## Point defects in crystals that contain germanium: maximum atomic spin moment and gap between filled and empty levels

The table below covers 12 point defects in crystals that contain germanium and gives the maximum atomic spin moment and gap between filled and empty levels of each. PBE0 calculations in VASP 6.6.1 supply every value. The calculations start from structures already relaxed with PBE.

```
crystal	crystal structure	defect	max. spin moment of an atom (μB)	gap between filled and empty levels (eV)
Si3Ge3N8	R3	N vacancy (next to 3 Si), cell of 27 atoms	0.10	0.000
Ge3N4	P6_3/m	Ge vacancy, cell of 27 atoms	0.64	2.200
Hf2SiGeO8	I-4	Ta-doped, cell of 24 atoms	0.77	2.882
Mg2GeO4	P-3m1	Mg vacancy (site 2 of 2), cell of 27 atoms	0.30	0.000
Si2GeO6	C2	25% Al	0.25	0.000
GeSnTeS	R3m	Al-doped, cell of 28 atoms	0.12	1.143
Si5Ge7	Cm	Si vacancy (site 4 of 5), cell of 35 atoms	0.00	0.000
Hf2GeO6	C222	16.7% N	0.56	2.758
Si3Ge4Sn	Pmm2	Si vacancy (site 2 of 2), cell of 31 atoms	0.00	0.000
Ge2N2O	Cmc2_1	N vacancy, cell of 29 atoms	0.20	1.811
GeO2	Cmmm	25% B, +0.75% biaxial strain in the (110) plane	0.52	1.423
GeSe2	Fdd2	16.7% Sb	0.24	1.548
```

Averaged over the 6 crystals that contain oxygen, the maximum atomic spin moment comes to 0.43 μB. The other crystals give a mean of 0.18 μB. The gap between filled and empty levels and the maximum atomic spin moment tend to rise together: a larger gap between filled and empty levels usually comes with a larger maximum atomic spin moment. Compare Al-doped GeSnTeS with the Mg vacancy in Mg2GeO4: Al-doped GeSnTeS has a larger gap between filled and empty levels (1.143 eV against 0.000 eV), and still its maximum atomic spin moment is smaller (0.12 μB against 0.30 μB).